## Table of change in volume per atom and distance to the site's neighbours for point defects in crystals that contain oxygen

The table below lists the change in volume per atom and distance to the site's neighbours of 16 point defects in crystals that contain oxygen, calculated with r2SCAN in VASP.

| crystal | crystal structure | defect | change in volume (%) | mean distance to neighbours (Å) |
|---|---|---|---|---|
| CsO | Immm | S-doped, cell of 32 atoms | 3.78 | 1.685 |
| LaNbSi2O8 | I-4m2 | Al-doped, cell of 48 atoms | 0.41 | 1.793 |
| HfSnO4 | Cmmm | Si-doped, cell of 24 atoms | -4.82 | 1.854 |
| Na2MoO4 | spinel | Nb-doped, cell of 28 atoms | 1.06 | 1.856 |
| ZnCuO2 | P3m1 | 11.1% Ga | 0.40 | 1.865 |
| MgZn2CdO4 | Amm2 | Ni-doped, cell of 32 atoms | -0.29 | 1.981 |
| MnAgPO4 | P-1 | Sn-doped, cell of 28 atoms | 2.58 | 1.998 |
| MgZnO2 | P3m1 | In-doped, cell of 36 atoms | 2.55 | 2.105 |
| Li3PO4 | Pmn2_1 | 16.7% Mn | 4.01 | 2.123 |
| Mg2Al3GaO8 | Cm | Ge-doped, cell of 28 atoms | 2.53 | 2.162 |
| ZrHf2SnO8 | Pmmm | Y-doped, cell of 24 atoms | 3.00 | 2.220 |
| Mg3ZnO4 | P3m1 | Au-doped, cell of 32 atoms | 2.03 | 2.220 |
| ZrO2 | P4_2/mnm | 6.25% F | 1.14 | 2.286 |
| Zr2HfTiO8 | I-42m | S-doped, cell of 24 atoms | 8.36 | 2.405 |
| PbTiO3 | P4mm | Pt-doped, cell of 30 atoms | 1.40 | 2.450 |
| BaO2 | I4/mmm | Y-doped, cell of 24 atoms | -1.42 | 2.569 |

The change in volume per atom and the distance to the site's neighbours of these crystals show no evident connection. The largest distance to the site's neighbours belongs to Y-doped BaO2 (2.569 Å), the smallest to S-doped CsO (1.685 Å).